For 10 crystals that contain oxygen, the volume per atom and density were calculated with PBEsol using the unnamed code, and the results are collected in the table below. Of the quantities tabulated, only the mean atomic mass is obtained from the formula rather than calculated.

| crystal | mean atomic mass (u) | volume per atom (Å³) | density (g/cm³) |
|---|---|---|---|
| Ca5ZnO6 (Amm2) | 30 | 15.2 | 3.29 |
| SrAs2O6 (P-31m) | 37 | 12.5 | 4.93 |
| NbGaO4 (Cmmm) | 38 | 10.9 | 5.76 |
| LaVO4 (I4_1/a) | 42 | 13.2 | 5.33 |
| Ba6Ni5O15 (R32) | 52 | 13.6 | 6.39 |
| Ba4Zr3TiO12 (P4/mmm) | 53 | 14.1 | 6.25 |
| Lu2Ge2O5 (P-3m1) | 64 | 14.7 | 7.24 |
| SrHf3O6 (P4/mmm) | 72 | 13.5 | 8.85 |
| Hf4TeO7 (Pmm2) | 79 | 13.9 | 9.49 |
| CdWPb2O6 (Imm2) | 81 | 14.7 | 9.11 |

Taken as a whole, the table suggests that a higher mean atomic mass usually accompanies a higher density. One departure from the trend involves NbGaO4 and LaVO4. The density is 5.76 g/cm³ for NbGaO4 and 5.33 g/cm³ for LaVO4, whereas the mean atomic mass is 38 u and 42 u respectively, so the mean atomic mass of NbGaO4 is lower despite its higher density. The less dense crystal is LaVO4, even though its atoms are heavier than those of NbGaO4. This is because they take up more space (13.2 Å³ per atom, compared with 10.9 Å³). The density ranges from 3.29 g/cm³ for Ca5ZnO6 up to 9.49 g/cm³ for Hf4TeO7.